# A table of change in volume per atom and distance to the site's neighbours for point defects in crystals that contain germanium

For 9 point defects in crystals that contain germanium, the change in volume per atom and distance to the site's neighbours were calculated with PBE. The calculations were done in the unnamed plane-wave code. The table shows the results.

| crystal | crystal structure | defect | change in volume (%) | mean distance to neighbours (Å) |
|---|---|---|---|---|
| Si2Ge | Cm | In-doped, cell of 24 atoms | 2.59 | 2.569 |
| NiPd2PtGe4 | Pm | 25% As | 1.49 | 2.578 |
| Si2Ge3Sn | Cm | Ga-doped, cell of 36 atoms | -0.02 | 2.502 |
| Si3Ge3N8 | Pm | 16.7% Al | 0.27 | 1.839 |
| SiGeSn2O8 | Cmm2 | Bi-doped, cell of 48 atoms | 1.80 | 2.181 |
| Ge3N4 | Fd-3m | S-doped, cell of 28 atoms | 5.23 | 2.339 |
| In2Ge2O7 | Fd-3m | Sb-doped, cell of 44 atoms | 3.24 | 2.004 |
| Si3Ge3Sn2 | Cm | Sb-doped, cell of 32 atoms | 0.59 | 2.682 |
| Si2GeSn | P-4m2 | 12.5% Al | 1.20 | 2.565 |

Of all crystals in the table, Sb-doped Si3Ge3Sn2 has the largest distance to the site's neighbours, at 2.682 Å. Si3Ge3N8 with 16.7% Al has the smallest distance to the site's neighbours, at 1.839 Å. The distance to the site's neighbours does not show a clear connection to the change in volume per atom here.